Volume per atom and estimated Vickers hardness of selected crystals that contain aluminium

Below are 11 crystals that contain aluminium with their volume per atom and estimated Vickers hardness. The values come from MACE-MPA-0 calculations in MACE.

\begin{tabular}{lrrr}
\hline
crystal & structure & volume per atom (Å³) & estimated Vickers hardness (GPa) \\
\hline
Al4AsP3 & P-43m & 21.285 & 6.51 \\
Al3AsP2 & I-4m2 & 21.495 & 6.35 \\
Al5P4N & R3m & 18.647 & 6.00 \\
Al2GaB3As6 & P3m1 & 18.572 & 5.41 \\
AlAs & Pa-3 & 21.817 & 5.22 \\
AlGa3InAs4N & Cm & 21.605 & 4.70 \\
AlGaSbAs & P3m1 & 26.492 & 4.07 \\
Al2GaB3Sb6 & P3m1 & 23.727 & 4.07 \\
AlGaInAs3 & Cm & 25.532 & 4.01 \\
AlGaIn3As5 & R3m & 27.183 & 3.48 \\
AlGa2InSb4 & R3m & 31.330 & 3.45 \\
\hline
\end{tabular}

The largest volume per atom belongs to AlGa2InSb4 (31.330 Å³) and the smallest to Al2GaB3As6 (18.572 Å³). On the whole, the volume per atom is smaller where the estimated Vickers hardness is higher. Compare Al4AsP3 with Al2GaB3As6: the estimated Vickers hardness is 6.51 GPa and 5.41 GPa respectively, so Al4AsP3 has the higher estimated Vickers hardness, yet its volume per atom is larger (21.285 Å³ against 18.572 Å³). For the 3 crystals that contain antimony, the mean volume per atom is 27.183 Å³. The remaining crystals give 22.017 Å³.